**Density of states near the Fermi level, mean nearest-neighbour distance and Fermi velocity for crystals that contain platinum**

Listed here are 20 crystals that contain platinum with their density of states near the Fermi level, mean nearest-neighbour distance and Fermi velocity. All values were calculated with HSE06 in the unnamed plane-wave code.

| crystal | structure | DOS within 0.2 eV of the Fermi level (states/eV per atom) | mean nearest-neighbour distance (Å) | mean Fermi velocity (×10⁵ m/s) |
|---|---|---|---|---|
| Cu3Pt | I4/mmm | 0.24 | 2.611 | 10.1 |
| Cu2Pt | I4/mmm | 0.26 | 2.548 | 10.9 |
| Au2Pt | Immm | 0.28 | 2.849 | 10.8 |
| TaPt2 | I4/mmm | 0.29 | 2.735 | 6.6 |
| PtSiGe | half-Heusler | 0.32 | 2.544 | 11.0 |
| TiAlPt2 | P4/mmm | 0.35 | 2.667 | 5.5 |
| PtPb | NiAs type | 0.36 | 2.797 | 11.2 |
| Al3Pt | Cu3Au type | 0.36 | 2.763 | 8.0 |
| CuPt | P4/mmm | 0.44 | 2.649 | 7.1 |
| VPt2 | Immm | 0.49 | 2.683 | 6.6 |
| Al2PtIr | Heusler | 0.50 | 2.623 | 6.0 |
| Pt3Mo | I4/mmm | 0.53 | 2.728 | 5.9 |
| PtRu | P4/nmm | 0.57 | 2.633 | 7.7 |
| PtRu2 | Immm | 0.58 | 2.615 | 6.4 |
| AgPt2 | I4/mmm | 0.76 | 2.757 | 4.9 |
| Pt3Ru | P4/mmm | 0.79 | 2.692 | 5.4 |
| PtRh2 | Immm | 1.14 | 2.688 | 5.0 |
| PdPt2 | I4/mmm | 1.20 | 2.753 | 4.8 |
| Pd3Pt | I4/mmm | 1.28 | 2.743 | 3.5 |
| Pt2Rh | I4/mmm | 1.30 | 2.704 | 4.7 |

Between mean nearest-neighbour distance and density of states near the Fermi level, the table shows no evident trend. For mean nearest-neighbour distance, the extremes are Au2Pt with 2.849 Å and PtSiGe with 2.544 Å.